Change in volume per atom and distance to the site's neighbours of point defects in crystals that contain manganese

Using VASP with PBE, we computed the change in volume per atom and distance to the site's neighbours of 9 point defects in crystals that contain manganese. The table gives the values.

| crystal | crystal structure | defect | change in volume (%) | mean distance to neighbours (Å) |
|---|---|---|---|---|
| KMnP | P4/nmm | 12.5% Rb, −1.5% biaxial strain in the (001) plane | 1.21 | 3.3807 |
| Sc2MnSe4 | I4_1/amd | Sb-doped, cell of 28 atoms | 2.60 | 2.7369 |
| MnFeNi2 | P4/mmm | 12.5% Cu | 0.66 | 2.5820 |
| MnAl2Te4 | I-42m | Ge-doped, cell of 28 atoms | 0.47 | 2.7711 |
| Mn5Si3 | P6_3/mcm | 5% Co | -0.32 | 2.4020 |
| Mn2FeCo | P4mm | 12.5% Ni | 0.12 | 2.4792 |
| V2Mn | CdI2 type | Fe-doped, cell of 27 atoms | -0.16 | 2.6902 |
| MnNiCl4 | Cmmm | Ga-doped, cell of 24 atoms | 3.71 | 2.4446 |
| CsMnI3 | P6_3/mmc | Sr-doped, cell of 30 atoms | 0.21 | 4.0832 |

No clear trend linked the distance to the site's neighbours to the change in volume per atom in this set of crystals.